**Comparing substitution energy, change in volume per atom and maximum gap near the Fermi level across antimony-doped crystals**

Here, 15 antimony-doped crystals are listed with their substitution energy, change in volume per atom and maximum gap near the Fermi level. Each value was computed with PBE in the unnamed plane-wave code.

| crystal | crystal structure | defect | substitution energy (eV) | change in volume (%) | max. gap near the Fermi level (eV) |
|---|---|---|---|---|---|
| Al3AsP2 | P3m1 | Sb-doped, cell of 48 atoms | 1.4 | 1.565 | 1.403 |
| BaZrO3 | I4/mcm | Sb-doped, cell of 30 atoms | 7.1 | 0.623 | 1.845 |
| GaP | zinc blende | Sb-doped, cell of 54 atoms | 1.1 | 1.415 | 1.332 |
| SiGeSnN4 | P2_1/m | Sb-doped, cell of 28 atoms | 1.9 | 1.152 | 1.109 |
| Si3Ge3N8 | Cc | Sb-doped, cell of 28 atoms | 3.3 | 3.498 | 1.223 |
| TiSiO4 | P2 | Sb-doped, cell of 36 atoms | 6.7 | -0.678 | 2.001 |
| HfSiO4 | I4_1/amd | Sb-doped, cell of 48 atoms | 7.6 | 3.003 | 2.469 |
| Si5Ge3 | P-43m | Sb-doped, cell of 64 atoms | 1.0 | 0.783 | 0.576 |
| WSiO4 | I-4m2 | Sb-doped, cell of 24 atoms | 0.8 | 15.725 | 0.904 |
| BeCdTeSe | P3m1 | Sb-doped, cell of 36 atoms | 1.7 | -0.283 | 0.972 |
| MgZnSiGeO6 | R3 | Sb-doped, cell of 40 atoms | 7.4 | 6.237 | 2.113 |
| CdHg4TeSe4 | Imm2 | Sb-doped, cell of 30 atoms | 1.1 | 2.199 | 0.324 |
| Zn2Cd2TeSe3 | Pmm2 | Sb-doped, cell of 32 atoms | 2.2 | 1.263 | 0.369 |
| Cd2TeSe | R3m | Sb-doped, cell of 28 atoms | 2.1 | 1.427 | 0.827 |
| ZrSi2Ge2SnN8 | Pm | Sb-doped, cell of 42 atoms | 2.7 | 1.783 | 1.435 |

When the maximum gap near the Fermi level is larger, the substitution energy is usually higher too. Comparing Sb-doped GaP and Sb-doped Zn2Cd2TeSe3 shows an exception. The maximum gap near the Fermi level is larger for Sb-doped GaP (1.332 eV) than for Sb-doped Zn2Cd2TeSe3 (0.369 eV). The substitution energy, however, is lower for Sb-doped GaP (1.1 eV) than for Sb-doped Zn2Cd2TeSe3 (2.2 eV).

The tendency also fails for Sb-doped Al3AsP2 and Sb-doped Cd2TeSe. Sb-doped Al3AsP2 has a maximum gap near the Fermi level of 1.403 eV, while Sb-doped Cd2TeSe has 0.827 eV. So Sb-doped Al3AsP2 has the larger maximum gap near the Fermi level. Its substitution energy is lower, though, with 1.4 eV against 2.1 eV for Sb-doped Cd2TeSe. The table spans values of the substitution energy from 0.8 eV to 7.6 eV. The top value is found for Sb-doped HfSiO4. The bottom value is found for Sb-doped WSiO4. The 5 crystals that contain oxygen have a mean substitution energy of 5.9 eV. The other crystals have a mean substitution energy of 1.9 eV.